**Crystals of space group P-4m2 and their calculated volume per atom and maximum zone-centre phonon frequency without LO shift**

The following table contains volume per atom and maximum zone-centre phonon frequency without LO shift for 7 crystals of space group P-4m2. The values were calculated with the chgnet package at the CHGNet 0.3.0 level. The column of mean atomic masses is taken from the formulas and does not stem from the calculations.

```
crystal,mean atomic mass (u),volume per atom (Å³),"max. phonon at Γ, no LO shift (cm⁻¹)"
ZrHfO4,56,11.5,588.5
HfSnO4,60,11.6,611.0
Zn2SeS,60,21.8,249.9
Hf3NbO8,63,11.3,628.0
Zn3HgS4,66,21.8,288.6
In2AsP,84,28.0,207.0
GaInSb2,107,33.2,135.7
```

- The maximum zone-centre phonon frequency without LO shift is mostly lower where the volume per atom is larger.
- An exception is formed by HfSnO4 and ZrHfO4: the volume per atom of HfSnO4 (11.6 Å³) is larger than that of ZrHfO4 (11.5 Å³), yet its maximum zone-centre phonon frequency without LO shift (611.0 cm⁻¹) is higher than that of ZrHfO4 (588.5 cm⁻¹).
- For the 3 crystals that contain oxygen, the volume per atom averages 11.5 Å³, whereas the remaining crystals average 26.2 Å³.
- Of all entries, the volume per atom is largest for GaInSb2 (33.2 Å³) and smallest for Hf3NbO8 (11.3 Å³).